The table below lists the density of states near the Fermi level and mean nearest-neighbour distance of 9 films that contain hafnium, all calculated with PBEsol in Quantum ESPRESSO.

```
crystal         crystal structure                     film  DOS within 0.2 eV of the Fermi level (states/eV per atom)  mean nearest-neighbour distance (Å)
ZrHfCN(11-20)                 R3m                    6.5 Å                                                        0.5                                2.133
ZrHfAu(001)                     –  12 Å, Zr at the surface                                                        1.1                                2.913
HfTi3B2C2(100)                  –   9 Å, Hf at the surface                                                        0.4                                2.016
HfTi5N6(100)                 C2/m                    4.5 Å                                                        0.5                                2.050
HfNb2CN2(001)                Immm                    9.4 Å                                                        0.4                                2.141
ZrHf(11-20)               WC type                    4.8 Å                                                        1.2                                2.944
CaHfZnIr(110)               F-43m                    9.4 Å                                                        0.9                                2.699
Hf2Au(001)                      –  12 Å, Hf at the surface                                                        1.4                                2.916
Hf4C3N(11-20)                R-3m                    4.9 Å                                                        0.5                                2.229
```

Among the 4 crystals that contain carbon, the mean density of states near the Fermi level is 0.5 states/eV per atom. The remaining crystals have a mean of 1.0 states/eV per atom. As a broad tendency, the crystals with the higher density of states near the Fermi level are also those with the larger mean nearest-neighbour distance, but the tendency admits exceptions. One departure from the rule is found in HfTi5N6(100), whose density of states near the Fermi level of 0.5 states/eV per atom is higher than the 0.4 states/eV per atom of HfNb2CN2(001), while its mean nearest-neighbour distance of 2.050 Å is smaller than the 2.141 Å of HfNb2CN2(001).